## Calculated density and lattice parameter a of crystals of space group P-42m that contain arsenic

The table lists the density and lattice parameter a of 6 crystals of space group P-42m that contain arsenic, calculated with PBE in GPAW 26.7.0. The mean atomic mass is fixed by the formula and does not depend on the calculations.

```
crystal,mean atomic mass (u),density (g/cm³),a (Å)
In4Sb2AsP,101.1,5.279,6.3273
In4SbAs2P,95.2,5.238,6.2359
In4SbAsP2,89.7,5.073,6.1628
AlGaIn2As4,78.3,4.918,5.9471
AlGa2InAs4,72.6,4.798,5.8552
Al4SbAsP2,45.8,3.216,5.7388
```

The lattice parameter a is largest for In4Sb2AsP and smallest for Al4SbAsP2, at 6.3273 Å and 5.7388 Å respectively. Each crystal occupies the same rank in lattice parameter a as in mean atomic mass.